### A table of mean nearest-neighbour distances for crystals of three elements

Calculated mean nearest-neighbour distances are given for 9 crystals of three elements, using rVV10 as implemented in the unnamed plane-wave code. The formula alone determines the mean atomic mass listed in the table.

```
crystal          mean atomic mass (u)  mean nearest-neighbour distance (Å)
CrSBr (Pmmn)                    54.65                                 2.45
Zr3HfS8 (P-3m1)                 59.05                                 2.58
PbTiO3 (P4mm)                   60.61                                 2.01
Ga2IN (P3m1)                    70.09                                 2.53
WSnS4 (P-6m2)                   71.80                                 2.54
TiGeSe4 (P2/m)                  72.73                                 2.59
Cd2SeS (P4/mmm)                 83.96                                 2.83
As3PTe6 (Pm)                   102.13                                 2.74
BiSbTe3 (P2/m)                 142.71                                 3.11
```

The data show a tendency for mean nearest-neighbour distance to be larger where mean atomic mass is higher. An exception is Ga2IN, whose mean atomic mass of 70.09 u exceeds that of Zr3HfS8 (59.05 u), yet whose mean nearest-neighbour distance (2.53 Å) is smaller than that of Zr3HfS8 (2.58 Å). Among all entries, BiSbTe3 has the largest mean nearest-neighbour distance at 3.11 Å, while PbTiO3 has the smallest at 2.01 Å.